For 8 point defects in crystals that contain aluminium, the maximum shift of a host atom, outward shift of the neighbours and defect formation energy were calculated with PET-OMat-S, using UPET 0.3.1, and are collected in the table.

```
crystal       crystal structure                                                defect  max. shift of a host atom (Å)  mean outward shift of neighbours (Å)  defect formation energy (eV)
Al2GaAs3                   P3m1  As vacancy (next to 1 Al and 3 Ga), cell of 23 atoms                            0.5                                 -0.14                           3.1
Ta3Al5                   P4/mmm  Al vacancy (next to 8 Al and 4 Ta), cell of 31 atoms                            0.1                                 -0.02                           1.1
Y3Al2GaIn2N8                 Cm      Y-on-In antisite (site 2 of 2), cell of 32 atoms                            0.4                                  0.04                          -4.0
Al6Sb5As                     Pm     As-on-Al antisite (site 2 of 6), cell of 24 atoms                            0.2                                  0.11                           1.2
Al3Ga5As8                    Cm     As-on-Ga antisite (site 1 of 5), cell of 32 atoms                            0.1                                  0.11                           1.8
SrAl4                    I4/mmm                          Sr vacancy, cell of 44 atoms                            0.0                                 -0.02                           1.4
ScAlN2                     C2/m   N vacancy (next to 4 Al and 2 Sc), cell of 31 atoms                            0.1                                  0.04                           3.6
Al4CoNiRu2                 R-3m    Co-on-Al antisite (14-fold site), cell of 32 atoms                            0.0                                 -0.01                           2.1
```

No consistent tendency links the defect formation energy to the outward shift of the neighbours among the listed crystals.

The defects are neutral, and their energies are given for atoms exchanged with the pure elements.